# Films that contain gold: work function and mean nearest-neighbour distance

For 10 films that contain gold, we calculated the work function and mean nearest-neighbour distance with PBEsol in GPAW, and the results are listed in the table.

| crystal | crystal structure | film | work function (eV) | mean nearest-neighbour distance (Å) |
|---|---|---|---|---|
| Ni2Cu5Au3(110) | – | 10 Å, Ni at the surface | 4.830 | 2.5291 |
| YAuSn(110) | half-Heusler | 11.7 Å | 3.974 | 2.8329 |
| AlAu2(001) | I4/mmm | 13.1 Å | 4.887 | 2.7254 |
| MnAlAu2(110) | Heusler | 6.7 Å | 4.660 | 2.7141 |
| CuAu3Sn4(100) | C2/m | 16.2 Å | 4.597 | 2.6721 |
| ScInAu2(110) | – | 7 Å, Au at the surface | 4.252 | 2.8662 |
| CuAuSe2(010) | – | 8 Å, Cu at the surface | 4.728 | 2.3744 |
| Ni3Au2(111) | – | 10 Å, Au at the surface | 5.152 | 2.4400 |
| BaAu2(11-20) | P6/mmm | 7.2 Å | 3.292 | 2.9399 |
| GaAu(001) | Pnma | 9.5 Å | 4.295 | 2.6084 |

The work function runs from 3.292 eV for BaAu2(11-20) up to 5.152 eV for Ni3Au2(111). Compare mean nearest-neighbour distance and work function and you find that the larger the mean nearest-neighbour distance, the smaller the work function, in most but not all cases. A counterexample is AlAu2(001), which has a larger mean nearest-neighbour distance than GaAu(001) (2.7254 Å against 2.6084 Å) and still a work function that is larger (4.887 eV against 4.295 eV).